**Crystals that contain nitrogen compared by minimum direct gap, effective hole mass and effective electron mass**

Using Quantum ESPRESSO 7.5 with PBE, we computed the minimum direct gap, effective hole mass and effective electron mass of 12 crystals that contain nitrogen. The table summarizes the results.

| crystal | structure | minimum direct gap (eV) | hole mass (mₑ) | electron mass (mₑ) |
|---|---|---|---|---|
| Ca3SbN | Pm-3m | 0.428 | 0.2 | 0.2 |
| Ga6AsN5 | P31m | 0.842 | 0.3 | 0.1 |
| Al5AsP3N | Cm | 0.321 | 0.4 | 0.2 |
| Y2Sc2Al3N7 | R-3m | 1.313 | 0.4 | 0.3 |
| Sc4GaN5 | C2/m | 1.302 | 0.4 | 0.3 |
| Hf2SnN4 | Imma | 1.673 | 0.6 | 0.3 |
| Al2GaB2N5 | R3m | 3.390 | 0.7 | 0.4 |
| ZnSiN2 | R-3m | 2.722 | 0.7 | 0.4 |
| Zn2SiGeN4 | Pc | 2.473 | 0.7 | 0.2 |
| Al7GaN8 | P3m1 | 3.366 | 0.8 | 0.3 |
| Al5BN6 | P3m1 | 4.022 | 0.8 | 0.4 |
| Si2GeN4 | P2_1/m | 3.634 | 1.2 | 0.4 |

The largest minimum direct gap in the table belongs to Al5BN6 (4.022 eV), the smallest to Al5AsP3N (0.321 eV). Looking across the table, effective hole mass and minimum direct gap mostly move together, a larger effective hole mass usually meaning a larger minimum direct gap. Al5AsP3N runs against this trend: its effective hole mass is larger than that of Ga6AsN5 (0.4 mₑ against 0.3 mₑ), yet its minimum direct gap, at 0.321 eV, is smaller than the 0.842 eV of Ga6AsN5. These results say nothing about whether each crystal can be made, and some are known only on paper.